## Table of formation energy and shear modulus for crystals that contain carbon

Using UPET with PET-MAD-S 1.6, we calculated the formation energy and shear modulus for 16 crystals that contain carbon. The table shows what came out.

```json
[
  {"crystal": "HfTi5CN5", "structure": "Cm", "formation energy (eV/atom)": -1.85, "shear modulus (GPa)": 157},
  {"crystal": "Zr3Hf3CN5", "structure": "P31m", "formation energy (eV/atom)": -1.79, "shear modulus (GPa)": 163},
  {"crystal": "HfTiCN", "structure": "P3m1", "formation energy (eV/atom)": -1.36, "shear modulus (GPa)": 141},
  {"crystal": "ZrC", "structure": "NiAs type", "formation energy (eV/atom)": -0.85, "shear modulus (GPa)": 107},
  {"crystal": "HfTa3C2", "structure": "C2/m", "formation energy (eV/atom)": -0.73, "shear modulus (GPa)": 119},
  {"crystal": "Ta3Nb2C5", "structure": "C2/m", "formation energy (eV/atom)": -0.72, "shear modulus (GPa)": 126},
  {"crystal": "TiNbAlC", "structure": "R3m", "formation energy (eV/atom)": -0.71, "shear modulus (GPa)": 101},
  {"crystal": "Lu6ZnPbC2", "structure": "P4/mmm", "formation energy (eV/atom)": -0.60, "shear modulus (GPa)": 66},
  {"crystal": "Ta3MoC4", "structure": "Pm-3m", "formation energy (eV/atom)": -0.52, "shear modulus (GPa)": 143},
  {"crystal": "Ta2Nb3C5", "structure": "P-6m2", "formation energy (eV/atom)": -0.33, "shear modulus (GPa)": 79},
  {"crystal": "Ta2SiC", "structure": "Pmm2", "formation energy (eV/atom)": -0.27, "shear modulus (GPa)": 83},
  {"crystal": "Al2W4CN", "structure": "P-3m1", "formation energy (eV/atom)": -0.04, "shear modulus (GPa)": 108},
  {"crystal": "Si8GeC3", "structure": "Cm", "formation energy (eV/atom)": 0.39, "shear modulus (GPa)": 57},
  {"crystal": "Si3Ge4Pb2C", "structure": "R3m", "formation energy (eV/atom)": 0.49, "shear modulus (GPa)": 19},
  {"crystal": "Ge3C", "structure": "Cm", "formation energy (eV/atom)": 0.51, "shear modulus (GPa)": 65},
  {"crystal": "MoGeC2", "structure": "R3m", "formation energy (eV/atom)": 0.53, "shear modulus (GPa)": 86}
]
```

The highest formation energy belongs to MoGeC2 (0.53 eV/atom). The lowest formation energy belongs to HfTi5CN5 (-1.85 eV/atom). As a rule of thumb for this table, the shear modulus is lower in crystals whose formation energy is higher. Ta3MoC4 and ZrC go against this. Although Ta3MoC4 has the higher formation energy of the two, -0.52 eV/atom against -0.85 eV/atom, its shear modulus is higher, 143 GPa against 107 GPa. We find a further case in Al2W4CN and Lu6ZnPbC2. With -0.04 eV/atom, the formation energy of Al2W4CN is higher than the -0.60 eV/atom of Lu6ZnPbC2, yet the shear modulus of Al2W4CN, 108 GPa, is higher than that of Lu6ZnPbC2, 66 GPa. These calculations say nothing about whether every crystal here can be synthesised. Some of them are known only from calculations.